**Table: volume per atom, band gap and density of crystals that contain oxygen**

We look at 11 crystals that contain oxygen. Their volume per atom, band gap and density were calculated with SCAN+rVV10. The code was VASP 6.6.1. Note on the mass column: it is taken from the formula, not from the calculations.

\begin{tabular}{lrrrr}
\hline
crystal & volume per atom (Å³) & band gap (eV) & mean atomic mass (u) & density (g/cm³) \\
\hline
ZrO2 (I4\_1/amd) & 14.277 & 4.48 & 41 & 4.777 \\
CaO (rock salt) & 13.766 & 4.14 & 28 & 3.382 \\
SiO2 (P6\_222) & 13.553 & 6.15 & 20 & 2.454 \\
MnO (wurtzite) & 13.425 & 0.00 & 35 & 4.387 \\
TaO2 (P4\_2/mnm) & 11.613 & 0.00 & 71 & 10.150 \\
TiO2 (I4\_1/amd) & 11.360 & 2.52 & 27 & 3.892 \\
ZrO2 (P4\_2/nmc) & 11.198 & 4.57 & 41 & 6.091 \\
AlAgO2 (R-3m) & 10.865 & 1.84 & 42 & 6.375 \\
TiO2 (P4\_2/mnm) & 10.364 & 2.22 & 27 & 4.265 \\
NiO (CsCl type) & 8.575 & 0.00 & 37 & 7.232 \\
LiAlO2 (I4\_1/amd) & 7.668 & 7.22 & 16 & 3.569 \\
\hline
\end{tabular}

As a rule, a larger band gap comes with a lower density. The rule is not strict. ZrO2 (P4_2/nmc) and TiO2 (I4_1/amd) are one exception. The band gap of ZrO2 (P4_2/nmc) is larger (4.57 eV against 2.52 eV). But its density is higher (6.091 g/cm³ against 3.892 g/cm³).